# Effective electron mass, bulk modulus and Poisson's ratio for a set of crystals of space group Pmmm

The table below lists the effective electron mass, bulk modulus and Poisson's ratio of 6 crystals of space group Pmmm, all calculated with r2SCAN in VASP 6.6.1. Calculations of this kind do not show whether all of these crystals can actually be made, and some of them exist only on paper.

| crystal | electron mass (mₑ) | bulk modulus (GPa) | Poisson's ratio |
|---|---|---|---|
| SiGeSn2O8 | 0.255 | 239.44 | 0.289 |
| Hf2SiSnO8 | 0.480 | 240.37 | 0.303 |
| SnSiO4 | 0.289 | 247.06 | 0.283 |
| SiGe2SnO8 | 0.283 | 261.63 | 0.270 |
| Si3SnO8 | 0.375 | 277.81 | 0.249 |
| Si3GeO8 | 0.450 | 296.87 | 0.221 |

If you plot the Poisson's ratio against the bulk modulus, most points follow a falling trend, so a higher bulk modulus usually means a lower Poisson's ratio. You can see an exception in Hf2SiSnO8 and SiGeSn2O8: Hf2SiSnO8 has the higher bulk modulus of the two, 240.37 GPa compared with 239.44 GPa, and still its Poisson's ratio (0.303) is higher than that of SiGeSn2O8 (0.289). As for the bulk modulus, the two ends of the range are marked by Si3GeO8 with 296.87 GPa and by SiGeSn2O8 with 239.44 GPa.